This table collects 13 films that contain gallium. Their band gap and surface energy were calculated with VASP 6.6.1 at the PBEsol level.

| crystal | crystal structure | film | band gap (eV) | surface energy (J/m²) |
|---|---|---|---|---|
| Ga2AsN(100) | Pmn2_1 | 5.4 Å | 0.92 | 0.805 |
| GaPd2Sb(100) | Pmn2_1 | 3.7 Å | 0.00 | 1.064 |
| Sc2AlGa3N6(10-10) | P31m | 9.9 Å | 2.00 | 1.544 |
| Al2Ga3Sb5(100) | Imm2 | 6.5 Å | 0.00 | 0.616 |
| GaBN2(11-20) | P3m1 | 5.7 Å | 1.95 | 0.376 |
| AlGaAu(110) | P4mm | 8.6 Å | 0.00 | 0.810 |
| Ga5Sb4As(100) | I-4 | 4.8 Å | 0.00 | 0.826 |
| AlGaB2N4(010) | Cm | 4.2 Å | 1.45 | 1.614 |
| AlGa2As2P(010) | Imm2 | 4.0 Å | 1.60 | 0.645 |
| Al2GaIn2P5(010) | Cm | 4.0 Å | 1.91 | 0.671 |
| LaGaO3(100) | Pnma | 11.0 Å | 2.69 | 1.187 |
| Sc3Ga2N5(001) | C2/m | 19.7 Å | 1.05 | 1.911 |
| MgGaNi2(110) | Heusler | 8.3 Å | 0.00 | 1.343 |

Knowing the surface energy of a crystal here tells you little about its band gap.